# Calculated distance to the site's neighbours and change in volume per atom for point defects in crystals that contain germanium

We calculated the distance to the site's neighbours and change in volume per atom of 16 point defects in crystals that contain germanium with SevenNet-l3i5 in SevenNet, and the table collects the results.

| crystal | crystal structure | defect | mean distance to neighbours (Å) | change in volume (%) |
|---|---|---|---|---|
| Si3Ge3N8 | P-6 | O-doped, cell of 28 atoms | 1.83 | 0.016 |
| Si5GeN8 | Pm | 6.25% O | 1.86 | 0.190 |
| HfGe5N8 | I-4 | Al-doped, cell of 28 atoms | 1.93 | 0.154 |
| SiGeO4 | Cmmm | 12.5% Ga, −2.25% biaxial strain in the (001) plane | 1.93 | 0.419 |
| Ge5SnN8 | R-3m | C-doped, cell of 28 atoms | 2.02 | 0.337 |
| Ge | P6_3/mmc | 2.78% N, −2% biaxial strain in the (0001) plane | 2.09 | -1.531 |
| Sc2ZnGeO6 | R3 | 2.38% F | 2.29 | -0.268 |
| Si7Ge5 | P3m1 | P-doped, cell of 36 atoms | 2.45 | 0.103 |
| CoNi3Si2Ge2 | Pm | 25% Ga | 2.45 | 0.326 |
| NiPdGe | P4/nmm | 12.5% Co | 2.46 | -0.024 |
| SiGe | Amm2 | 6.25% Al, −1.2% biaxial strain in the (100) plane | 2.48 | 0.556 |
| Si3Ge3Sn2 | Cm | 12.5% Ga | 2.49 | -1.258 |
| CdGeP2 | I-42d | Tl-doped, cell of 32 atoms | 2.65 | 0.639 |
| Si4Ge3Sn | Pm | 8.33% Bi | 2.72 | 2.305 |
| GeSn | P3m1 | Sb-doped, cell of 24 atoms | 2.73 | 2.221 |
| CaCdGeP2 | P6_3mc | Sc-doped, cell of 40 atoms | 2.77 | -1.220 |

Of all entries, Si4Ge3Sn with 8.33% Bi has the largest change in volume per atom (2.305 %) and Ge with 2.78% N has the smallest (-1.531 %). In this table, the change in volume per atom and the distance to the site's neighbours show no clear relation. A mean change in volume per atom of 0.901 % holds for the 4 crystals that contain tin, against -0.053 % for the rest.